The table lists the elastic constant C44, minimum direct gap, Poisson's ratio and elastic constant C11 of 6 crystals that contain oxygen. All values come from calculations with PBEsol in GPAW.

| crystal | structure | C44 (GPa) | minimum direct gap (eV) | Poisson's ratio | C11 (GPa) |
|---|---|---|---|---|---|
| SiCO4 | F-43m | 96.30 | 5.838 | 0.34 | 239 |
| BSbO4 | I4_1/amd | 133.10 | 1.696 | 0.26 | 429 |
| Sn2SeO3 | R-3m | 45.12 | 1.650 | 0.26 | 129 |
| SnO2 | fluorite | 15.29 | 1.610 | 0.36 | 505 |
| WO3 | ReO3 type | 70.20 | 1.577 | 0.27 | 631 |
| HgAs2O6 | P-31m | 18.47 | 1.520 | 0.36 | 302 |

The minimum direct gap ranges from 1.520 eV for HgAs2O6 to 5.838 eV for SiCO4. In most pairs of crystals, the one with the larger minimum direct gap also has the higher elastic constant C44. SiCO4 runs against this trend. Its minimum direct gap is larger than that of BSbO4 (5.838 eV against 1.696 eV), yet its elastic constant C44 is lower (96.30 GPa against 133.10 GPa).